This table reports calculated longitudinal speed of sound, minimum optical phonon frequency and elastic constant C12 for 7 crystals of space group P4/mmm. The calculations used PBEsol in VASP.

```
crystal     longitudinal speed of sound (km/s)  min. optical phonon at Γ (cm⁻¹)  C12 (GPa)
TiNbAl2Ru4                                 6.6                              151     165.64
SrMgSe2                                    4.7                              −48      41.58
FeNiPd2                                    5.5                              133     160.21
Ti3AlCu2                                   6.0                              110     105.89
TiGa                                       5.9                              202      73.11
Sn4Te3Se                                   3.7                              −49      53.55
Ti2CuW                                     5.0                              143     153.35
```

TiGa has the highest minimum optical phonon frequency in the table (202 cm⁻¹), and Sn4Te3Se the lowest minimum optical phonon frequency (−49 cm⁻¹). The data show a tendency for the minimum optical phonon frequency to be higher in crystals whose longitudinal speed of sound is higher. Comparing Ti3AlCu2 with Ti2CuW gives a counterexample. The longitudinal speed of sound of Ti3AlCu2 (6.0 km/s) exceeds that of Ti2CuW (5.0 km/s), while the minimum optical phonon frequency of Ti3AlCu2 (110 cm⁻¹) is lower than that of Ti2CuW (143 cm⁻¹). Separating the 4 crystals that contain titanium from the others gives mean minimum optical phonon frequency values of 152 cm⁻¹ and 12 cm⁻¹, respectively. The phonon frequencies in the table follow the usual convention: an imaginary frequency is reported as a negative number. A structure with such a frequency is not stable in this form.